## Computed surface energy, mean nearest-neighbour distance, electron affinity and band gap of films with (001) faces that contain oxygen

The following table holds the surface energy, mean nearest-neighbour distance, electron affinity and band gap of 20 films with (001) faces that contain oxygen. All values come from calculations with PBEsol in VASP.

| crystal | crystal structure | film | surface energy (J/m²) | mean nearest-neighbour distance (Å) | electron affinity (eV) | band gap (eV) |
|---|---|---|---|---|---|---|
| CsReO4(001) | I4_1/amd | 7.3 Å | 0.12 | 1.958 | 3.124 | 4.2 |
| MgNb2O5(001) | Cmcm | 4.9 Å | 0.69 | 1.882 | 3.844 | 1.3 |
| TiO2(001) | P4_2/mnm | 7.4 Å | 1.78 | 1.866 | 4.136 | 1.6 |
| GeO2(001) | P4_12_12 | 7.2 Å | 1.55 | 1.714 | 5.877 | 2.2 |
| TaNO(001) | P2_1/c | 10.2 Å | 1.89 | 1.969 | 5.193 | 1.8 |
| SnO2(001) | Fd-3m | 4.5 Å | 0.92 | 2.049 | 5.078 | 1.4 |
| ZnO(001) | rock salt | 6.4 Å | 0.75 | 2.119 | 4.410 | 0.7 |
| NbNO(001) | P2_1/c | 5.1 Å | 1.48 | 1.907 | 5.198 | 1.7 |
| Li2CO3(001) | C2/c | 8.4 Å | 0.20 | 1.487 | 0.977 | 5.1 |
| Y2HfO5(001) | Cmcm | 10.8 Å | 1.38 | 2.082 | 1.290 | 3.1 |
| WPbO4(001) | I4_1/a | 8.9 Å | 0.33 | 1.920 | 4.027 | 3.0 |
| NaClO4(001) | Cmcm | 10.7 Å | 0.11 | 1.608 | 2.076 | 5.5 |
| TaAlO4(001) | P2/c | 4.9 Å | 1.46 | 1.833 | 4.122 | 2.7 |
| HfO2(001) | P2_1/c | 7.8 Å | 1.61 | 1.980 | 3.021 | 4.2 |
| BiVO4(001) | I4_1/a | 5.8 Å | 0.38 | 1.813 | 4.648 | 2.6 |
| MgWO4(001) | P2/c | 7.4 Å | 1.32 | 1.850 | 4.125 | 2.8 |
| Ti2GeO6(001) | C2 | 17.8 Å | 1.56 | 1.749 | 3.626 | 3.4 |
| ScGaO3(001) | Pnma | 5.0 Å | 1.49 | 1.929 | 3.630 | 3.0 |
| HfTiO4(001) | C2/m | 19.4 Å | 0.61 | 1.896 | 3.614 | 3.1 |
| ZrHfO4(001) | P2/c | 5.3 Å | 1.28 | 2.047 | 2.164 | 3.8 |

NaClO4(001) gives the largest band gap, 5.5 eV. At the other end, ZnO(001) gives 0.7 eV. The table shows a tendency for the electron affinity to decrease as the band gap increases. A comparison of BiVO4(001) and MgNb2O5(001) runs against this tendency. BiVO4(001) has the larger band gap of the two (2.6 eV against 1.3 eV), while its electron affinity (4.648 eV) is larger than that of MgNb2O5(001) (3.844 eV). A further exception appears for GeO2(001) and ZnO(001). Although GeO2(001) has the larger band gap, with 2.2 eV against 0.7 eV for ZnO(001), the calculation gives GeO2(001) an electron affinity of 5.877 eV, which is larger than the 4.410 eV of ZnO(001).